# Computed formation energy, volume per atom and density across crystals of space group Cm that contain selenium

I run r2SCAN calculations in GPAW for 12 crystals of space group Cm that contain selenium, and the table shows the resulting formation energy, volume per atom and density. The mean atomic mass is not a calculated result. It follows from the formula alone.

```
crystal       formation energy (eV/atom)  volume per atom (Å³)  mean atomic mass (u)  density (g/cm³)
Zn2SeS                           -0.9183                20.958                  60.4              4.8
Na4SeS5                          -0.8175                21.678                  33.1              2.5
TiCu4GeSe6                       -0.4882                21.679                  70.7              5.4
Mg2ZnCdSeS3                      -1.2353                23.271                  50.2              3.6
TiSn3Se4S4                       -0.6644                24.674                  70.7              4.8
ZnCd3Se2S2                       -0.8071                25.424                  78.1              5.1
Mg2ZnCdSe4                       -1.1275                25.889                  67.8              4.3
CdCu2SiTe3Se                     -0.2891                26.465                  91.2              5.7
Cd4TeSeS2                        -0.7115                28.385                  90.0              5.3
CaMg2CdSe4                       -1.3997                29.102                  64.6              3.7
Cd4TeSe2S                        -0.7003                29.308                  95.9              5.4
BiSbTe2Se                        -0.2439                33.486                 133.0              6.6
```

The mean atomic mass and the volume per atom mostly go together. A higher mean atomic mass usually comes with a larger volume per atom. Compare ZnCd3Se2S2 with CaMg2CdSe4. The mean atomic mass is 78.1 u for ZnCd3Se2S2 and 64.6 u for CaMg2CdSe4. The volume per atom is 25.424 Å³ and 29.102 Å³. So ZnCd3Se2S2 has the higher mean atomic mass and yet the smaller volume per atom.

Whether all of these crystals can be made is not something these calculations show, and some exist only on paper.